**Computed volume per atom, band gap and formation energy of crystals that contain potassium**

This page collects the volume per atom, band gap and formation energy of 6 crystals that contain potassium, as calculated with LDA in SIESTA 5.4.2.

| crystal | volume per atom (Å³) | band gap (eV) | formation energy (eV/atom) |
|---|---|---|---|
| KIn6Au4 (P-6m2) | 22.068 | 0.00 | -0.278 |
| KMgBi (P4/nmm) | 31.500 | 0.48 | -0.566 |
| KMg2GaS4 (I-42m) | 21.922 | 2.40 | -1.326 |
| K2BrCl (R-3m) | 30.329 | 4.63 | -2.184 |
| KTaO3 (Pnma) | 14.373 | 1.81 | -2.877 |
| KScNb2O6 (I-42m) | 11.707 | 0.00 | -3.031 |

- There is a general tendency here: where the volume per atom is larger, the formation energy is usually higher as well.
- One exception is KMgBi against KIn6Au4: KMgBi has the larger volume per atom (31.500 Å³ against 22.068 Å³), yet its formation energy is lower, at -0.566 eV/atom compared with -0.278 eV/atom.
- The volume per atom ranges from 11.707 Å³ for KScNb2O6 up to 31.500 Å³ for KMgBi.